Defect formation energy and maximum shift of a host atom of 11 point defects in crystals that contain gallium, from PBEsol calculations in GPAW.

```json
[
  {"crystal": "GaAs", "crystal structure": "zinc blende", "defect": "As interstitial, cell of 33 atoms", "defect formation energy (eV)": 3.27, "max. shift of a host atom (Å)": 1.33},
  {"crystal": "AlGa4InAs6", "crystal structure": "P3m1", "defect": "As vacancy (site 1 of 6), cell of 35 atoms", "defect formation energy (eV)": 3.11, "max. shift of a host atom (Å)": 0.49},
  {"crystal": "GaAl3As4", "crystal structure": "P-43m", "defect": "Ga interstitial, cell of 33 atoms", "defect formation energy (eV)": 2.59, "max. shift of a host atom (Å)": 0.25},
  {"crystal": "GaCuSe2", "crystal structure": "I-42d", "defect": "Ga interstitial, cell of 33 atoms", "defect formation energy (eV)": 2.33, "max. shift of a host atom (Å)": 1.78},
  {"crystal": "Ga4SbAs3", "crystal structure": "P-43m", "defect": "Ga-on-Sb antisite, cell of 32 atoms", "defect formation energy (eV)": 1.50, "max. shift of a host atom (Å)": 0.13},
  {"crystal": "Ga2SbAs", "crystal structure": "P3m1", "defect": "Ga interstitial, cell of 37 atoms", "defect formation energy (eV)": 1.33, "max. shift of a host atom (Å)": 0.14},
  {"crystal": "KGa3", "crystal structure": "I-4m2", "defect": "K vacancy (19-fold site), cell of 23 atoms", "defect formation energy (eV)": 0.95, "max. shift of a host atom (Å)": 0.72},
  {"crystal": "AlGaInAs3", "crystal structure": "P3m1", "defect": "In-on-Al antisite, cell of 24 atoms", "defect formation energy (eV)": 0.47, "max. shift of a host atom (Å)": 0.14},
  {"crystal": "Hf6Ga2Fe", "crystal structure": "P-62m", "defect": "Ga-on-Hf antisite (13-fold site), cell of 27 atoms", "defect formation energy (eV)": 0.46, "max. shift of a host atom (Å)": 0.06},
  {"crystal": "Ga5SbAs4", "crystal structure": "Cm", "defect": "Sb-on-As antisite (site 2 of 4), cell of 30 atoms", "defect formation energy (eV)": 0.45, "max. shift of a host atom (Å)": 0.14},
  {"crystal": "Ga4C3", "crystal structure": "R-3m", "defect": "C vacancy (6-fold site), cell of 27 atoms", "defect formation energy (eV)": 0.20, "max. shift of a host atom (Å)": 0.06}
]
```

Maximum shift of a host atom and defect formation energy tend to rise together in this table. Against the trend, the Ga interstitial in GaCuSe2 has a larger maximum shift of a host atom than the As vacancy in AlGa4InAs6, 1.78 Å against 0.49 Å, while its defect formation energy of 2.33 eV is lower than the 3.11 eV of the As vacancy in AlGa4InAs6. Likewise, the K vacancy in KGa3 has a larger maximum shift of a host atom than the Ga interstitial in GaAl3As4 (0.72 Å against 0.25 Å) but a lower defect formation energy (0.95 eV against 2.59 eV).